**Table of minimum direct gaps for crystals of three elements**

For 17 crystals of three elements, the table gives the minimum direct gaps as calculated with G0W0@PBE in ABINIT. The calculations use structures previously relaxed with PBEsol. The column of mean atomic mass comes from the formula, not from the calculations.

| crystal | structure | minimum direct gap (eV) | mean atomic mass (u) |
|---|---|---|---|
| CsRbCl2 | P4/mmm | 7.602 | 72.3 |
| LaOF | half-Heusler | 7.255 | 58.0 |
| MgHF | half-Heusler | 7.073 | 14.8 |
| CsICl2 | R-3m | 4.769 | 82.7 |
| TaInO4 | P-4m2 | 4.490 | 60.0 |
| RbAuSe | Cmcm | 3.098 | 120.5 |
| TiSiO4 | Cmmm | 2.785 | 23.3 |
| Sc2CS | P3m1 | 2.075 | 33.5 |
| Mg3Te2Se | P-6m2 | 2.057 | 67.8 |
| ZrGeO4 | P-4m2 | 2.044 | 38.0 |
| HfNiGe | half-Heusler | 2.032 | 103.3 |
| TiCoSb | half-Heusler | 1.875 | 76.2 |
| LiBeSb | P4/nmm | 1.417 | 45.9 |
| Al2SbAs | P-4m2 | 1.213 | 62.7 |
| Zn3Te2S | P3m1 | 0.972 | 80.6 |
| YAlN2 | P4/mmm | 0.816 | 36.0 |
| LiFeN | P6_3mc | 0.719 | 25.6 |

For these crystals, mean atomic mass and minimum direct gap are not clearly related.